### Effective electron mass and formation energy of crystals that contain arsenic

Here are 7 crystals that contain arsenic. For each one the table gives the effective electron mass and formation energy. These are calculated values, from PW91 runs in GPAW.

| crystal | electron mass (mₑ) | formation energy (eV/atom) |
|---|---|---|
| ScGaAsP (P3m1) | 0.09 | -0.642 |
| Al2SbAs (Pmn2_1) | 0.40 | -0.349 |
| Mg6As3P (R-3m) | 0.10 | -0.510 |
| Al4As3P (Amm2) | 0.31 | -0.560 |
| Al2AsP (R3m) | 0.33 | -0.598 |
| Mg6AsP3 (R-3m) | 0.30 | -0.534 |
| Ga3As2P (I-4m2) | 0.03 | -0.366 |

The highest formation energy belongs to Al2SbAs, with -0.349 eV/atom. The lowest formation energy belongs to ScGaAsP, with -0.642 eV/atom. Sorting by effective electron mass does not sort by formation energy. In this set they seem unrelated.